Calculated change in volume per atom and distance to the site's neighbours of point defects in crystals that contain cadmium

Calculated with r2SCAN in VASP 6.6.1, the change in volume per atom and distance to the site's neighbours of 21 point defects in crystals that contain cadmium are summarized in the following table.

```
crystal,crystal structure,defect,change in volume (%),mean distance to neighbours (Å)
RbScCdN2,P-4m2,"K-doped, cell of 30 atoms",-0.73,3.12
SrInCdSb2,P3m1,16.7% Sn,-0.71,2.92
Cd8SeS7,Cmmm,"Br-doped, cell of 32 atoms",1.76,2.90
KCdSb,P4/nmm,"Ge-doped, cell of 24 atoms",-1.75,2.81
AlCd2AgTe4,Pmm2,"Bi-doped, cell of 32 atoms",0.06,2.78
MgCdHgTe3,P3m1,"Li-doped, cell of 36 atoms",-1.02,2.75
ZnCdTeSe,R3m,"Ag-doped, cell of 28 atoms",0.65,2.71
Cd3Te2Se,P31m,25% As,-4.06,2.60
CdHg2Te3,P3m1,"As-doped, cell of 24 atoms",-2.31,2.59
CdSe,wurtzite,12.5% Nb,0.53,2.58
Cd3Hg2Te3Se2,R3m,16.7% P,-3.43,2.57
CdGeP2,I-42d,"Mg-doped, cell of 32 atoms",-0.29,2.53
Cd3SeS2,P3m1,8.33% Ga,-0.60,2.42
Zn2CdO3,R3,"P-doped, cell of 24 atoms",4.83,2.33
Zn2CdCuO4,P3m1,25% F,3.50,2.30
Cd5HgS6,Pm,"Al-doped, cell of 24 atoms",-0.81,2.29
MgZn2CdO4,Pm,6.25% N,0.28,2.08
Zn3CdHg2S6,P3m1,"B-doped, cell of 36 atoms",-1.30,2.01
Cd2GeSn2O8,C2/m,"V-doped, cell of 26 atoms",-2.53,1.97
MgCdSn2O6,R3,25% Al,-4.09,1.95
CdO,zinc blende,"Ga-doped, cell of 32 atoms",-2.15,1.88
```

K-doped RbScCdN2 shows the largest distance to the site's neighbours in the set, 3.12 Å, and Ga-doped CdO the smallest, 1.88 Å. Within this set, the change in volume per atom shows no evident dependence on the distance to the site's neighbours.

For the 6 entries that contain oxygen, the mean distance to the site's neighbours is 2.08 Å, against 2.64 Å for the others. Similar distances to the site's neighbours do not guarantee similar changes in volume per atom: Zn2CdCuO4 with 25% F and Al-doped Cd5HgS6 have distances to the site's neighbours of 2.30 Å and 2.29 Å but changes in volume per atom of 3.50 % and -0.81 %.